Volume per atom and formation energy of crystals that contain vanadium

UPET calculations with PET-OMat-S gave the volume per atom and formation energy of the 9 crystals that contain vanadium set out in the table. No calculation was needed for the mean atomic mass, which is fixed by the formula.

| crystal | structure | volume per atom (Å³) | mean atomic mass (u) | formation energy (eV/atom) |
|---|---|---|---|---|
| NbV3N4 | Pm-3m | 9.503 | 37.7 | -0.98 |
| Nb3VN4 | R-3m | 10.490 | 48.2 | -0.93 |
| TaNb2VN4 | P-6m2 | 10.490 | 59.2 | -1.14 |
| VMn4Cr2W | R-3m | 11.930 | 69.8 | -0.01 |
| V3Al2N | P4_132 | 12.132 | 36.8 | -0.64 |
| VPd3 | I4/mmm | 14.618 | 92.6 | -0.26 |
| VPt2 | Immm | 14.701 | 147.0 | -0.56 |
| NbVSe4 | P2_1/c | 21.160 | 76.6 | -0.62 |
| VBiSe4 | Cm | 26.378 | 96.0 | -0.29 |

Taken across the table, the crystals with the higher mean atomic mass mostly show the larger volume per atom too. TaNb2VN4 goes against this: its mean atomic mass is higher than that of V3Al2N (59.2 u against 36.8 u), yet its volume per atom is smaller (10.490 Å³ against 12.132 Å³). Of the crystals listed, 4 contain nitrogen. Their mean volume per atom is 10.654 Å³, whilst the others come to 17.757 Å³.